Crystals of space group P4/mmm that contain platinum and their calculated density of states near the Fermi level and degree of spin polarisation near the Fermi level

For 11 crystals of space group P4/mmm that contain platinum, the density of states near the Fermi level and degree of spin polarisation near the Fermi level listed here were obtained from calculations with r2SCAN, carried out in VASP. These calculations start from structures that had been relaxed with PBEsol. The values of mean atomic mass are taken from the formula of each crystal and were not calculated.

| crystal | DOS within 0.2 eV of the Fermi level (states/eV per atom) | mean atomic mass (u) | degree of spin polarisation (%) |
|---|---|---|---|
| Mn6PtRuN2 | 0.68 | 65.38 | 28 |
| Fe6CoPt | 0.41 | 73.64 | 37 |
| Mn2Ni5Pt | 0.47 | 74.80 | 19 |
| MnFeNi5Pt | 0.47 | 74.92 | 33 |
| Fe6PtGe | 0.55 | 75.35 | 51 |
| CoNi6Pt | 1.08 | 75.77 | 71 |
| Fe5Ni3Pt2 | 0.64 | 84.55 | 54 |
| Fe5Co3Pt2 | 0.48 | 84.62 | 47 |
| NbCo2Pt | 0.31 | 101.46 | 54 |
| MnFe2NiPt2 | 0.65 | 102.58 | 51 |
| NiPt | 1.00 | 126.89 | 62 |

Crystals with a higher mean atomic mass tend, on the whole, to have a higher degree of spin polarisation near the Fermi level as well. The tendency does not hold for MnFe2NiPt2 and CoNi6Pt. With a mean atomic mass of 102.58 u, MnFe2NiPt2 lies above CoNi6Pt at 75.77 u, yet the degree of spin polarisation near the Fermi level of MnFe2NiPt2 is lower, with 51 % against 71 %. Although the mean atomic mass of Mn2Ni5Pt (74.80 u) is close to that of Fe6PtGe (75.35 u), their degrees of spin polarisation near the Fermi level differ markedly: 19 % against 51 %.